Here 15 crystals of space group Pmm2 that contain selenium are set side by side by their density, bulk modulus, longitudinal speed of sound and lattice parameter a. Every value was computed with PET-OMat-S using UPET.

| crystal | density (g/cm³) | bulk modulus (GPa) | longitudinal speed of sound (km/s) | a (Å) |
|---|---|---|---|---|
| Rb2Li2SeS | 3.2 | 21.91 | 3.605 | 4.5366 |
| Mg2Cd2Te3Se | 4.6 | 36.88 | 3.468 | 4.5755 |
| CdHgTeSe | 6.4 | 37.54 | 2.940 | 4.5617 |
| MgHgTeSe | 5.6 | 37.94 | 3.173 | 4.5236 |
| Cd2Hg2Te2SeS | 6.4 | 39.30 | 2.998 | 4.5097 |
| Mg2Cd2Te2SeS | 4.3 | 40.11 | 3.699 | 4.4301 |
| Zn2Cd2Te3Se | 5.4 | 40.40 | 3.438 | 4.4483 |
| MgMnTeSe | 4.0 | 40.97 | 3.783 | 4.3692 |
| Hg4TeSeS2 | 7.4 | 42.03 | 2.791 | 4.4029 |
| ZnHgTeSe | 6.5 | 42.26 | 3.176 | 4.3585 |
| Cd4TeSe2S | 5.2 | 43.11 | 3.483 | 4.4118 |
| CdHgSeS | 6.2 | 46.54 | 3.294 | 4.3169 |
| Hg4SeS3 | 7.3 | 47.31 | 3.091 | 4.2847 |
| MgCdSeS | 3.9 | 48.83 | 4.270 | 4.2154 |
| MgCuSeS | 3.7 | 59.80 | 4.441 | 3.9459 |

The density spans a range from 3.2 g/cm³ for Rb2Li2SeS up to 7.4 g/cm³ for Hg4TeSeS2. As a rule, crystals with a higher longitudinal speed of sound here have a lower density, though the pattern is not without exceptions. The trend does not always hold. MgMnTeSe has a higher longitudinal speed of sound than Rb2Li2SeS (3.783 km/s against 3.605 km/s), yet its density is higher: 4.0 g/cm³ compared with 3.2 g/cm³. Among the 7 entries that contain mercury, the mean density is 6.5 g/cm³, while for the others it is 4.3 g/cm³.